All values of band gap, ionisation energy and electron affinity in this table come from HSE06@PBE calculations performed with GPAW on 10 films with (100) faces. Structural relaxation had been carried out separately with PBEsol, prior to the calculations reported here.

```
crystal          crystal structure                    film  band gap (eV)  ionisation energy (eV)  electron affinity (eV)
MgSiO3(100)                   C2/m                   6.2 Å          6.705                    9.10                     2.4
ZrSe2(100)                  Pca2_1                  13.3 Å          1.651                    4.42                     2.8
BaCa2As2(100)               Cmc2_1                   6.9 Å          0.922                    3.74                     2.8
ZnSiN2(100)                 Pna2_1                  13.1 Å          3.541                    6.57                     3.0
SiO2(100)                        –  10 Å, O at the surface          6.575                    9.98                     3.4
NaLiGa2Te4(100)                I-4                   6.8 Å          2.073                    5.56                     3.5
Nb2O5(100)                    C2/m                  19.3 Å          3.267                    7.00                     3.7
AlGa2SbAs2(100)             Pmn2_1                   8.2 Å          1.481                    5.26                     3.8
GaInP2(100)                 Pmn2_1                  10.0 Å          1.683                    5.67                     4.0
Al5As2P3(100)                 Imm2                   7.9 Å          2.013                    6.06                     4.0
```

No clear relation between the band gap and the electron affinity is apparent in this table. Despite nearly equal band gap (1.651 eV for ZrSe2(100), 1.683 eV for GaInP2(100)), these two crystals differ clearly in electron affinity (2.8 eV and 4.0 eV).